### Table: bulk modulus, lattice parameter a and Debye temperature of crystals of space group R-3 that contain sulfur

The following 7 crystals of space group R-3 that contain sulfur were calculated with PET-OMat-S in UPET. The table gives their bulk modulus, lattice parameter a and Debye temperature. The column for mean atomic mass is derived from the formula of each crystal and involves no calculation.

| crystal | bulk modulus (GPa) | a (Å) | mean atomic mass (u) | elastic Debye temperature (K) |
|---|---|---|---|---|
| MgCo4S6 | 116 | 5.8163 | 41.13 | 474.7 |
| FeNi3S8 | 110 | 7.8380 | 40.70 | 506.5 |
| MgNi4S6 | 105 | 5.9173 | 41.04 | 347.6 |
| Mg3FeS8 | 79 | 8.3674 | 32.10 | 493.9 |
| CdCoC2S6 | 57 | 5.6592 | 38.77 | 319.5 |
| ZnCdC2S6 | 51 | 5.9028 | 39.42 | 267.0 |
| MgCdC2S6 | 46 | 5.9551 | 35.31 | 302.4 |

Of the crystals in the table, MgCo4S6 has the highest bulk modulus, at 116 GPa, and MgCdC2S6 has the lowest bulk modulus, at 46 GPa. As a rule, the Debye temperature rises as the bulk modulus rises, although individual crystals deviate. One exception is MgCo4S6 compared with FeNi3S8. Its bulk modulus of 116 GPa exceeds the 110 GPa of FeNi3S8, while its Debye temperature of 474.7 K is lower than the 506.5 K of FeNi3S8. Averaged over the 3 crystals that contain cadmium, the bulk modulus is 51 GPa. For the rest of the table the mean is 102 GPa.

Calculations of this kind do not show whether all of these crystals can be made. Some of them exist only on paper.